# Crystals of the NiAs type, calculated maximum zone-centre phonon frequency without LO shift, minimum optical phonon frequency, lattice parameter a and density

The table lists maximum zone-centre phonon frequency without LO shift, minimum optical phonon frequency, lattice parameter a and density for 6 crystals of the NiAs type, calculated with LDA in SIESTA 5.4.2.

```
crystal,"max. phonon at Γ, no LO shift (cm⁻¹)",min. optical phonon at Γ (cm⁻¹),a (Å),density (g/cm³)
MgS,421.22,179,3.611,2.7
SiC,778.31,184,2.843,4.0
NbN,677.77,184,2.947,8.6
PtSb,187.26,55,4.174,12.9
PtSn,194.12,79,4.116,13.2
PtGe,212.21,57,3.811,13.2
```

Sorted by lattice parameter a, the crystals stand in exactly the reverse order of that by maximum zone-centre phonon frequency without LO shift. For the 3 crystals that contain platinum, the maximum zone-centre phonon frequency without LO shift averages 197.86 cm⁻¹. The remaining crystals average 625.77 cm⁻¹.